### Calculated density and net spin moment per atom of crystals of three elements

Using SIESTA at the LDA level, we obtain the density and net spin moment per atom of 7 crystals of three elements, listed in the table.

| crystal | density (g/cm³) | net moment per atom (μB) |
|---|---|---|
| Al2CoIr (P4/mmm) | 10.51 | 0.000 |
| Mn6NiIr (P4/mmm) | 11.39 | 0.000 |
| MnCoO3 (R-3) | 6.13 | 0.008 |
| VPtS4 (P2/m) | 6.18 | 0.179 |
| AlCo2Ag3 (P2/m) | 9.52 | 0.225 |
| MnAsO3 (R3m) | 4.95 | 0.800 |
| FeOs2Sn (Heusler) | 15.79 | 0.884 |

FeOs2Sn has the highest density in the table (15.79 g/cm³), and MnAsO3 has the lowest density (4.95 g/cm³). Comparing the net spin moment per atom with the density, we see no consistent pattern.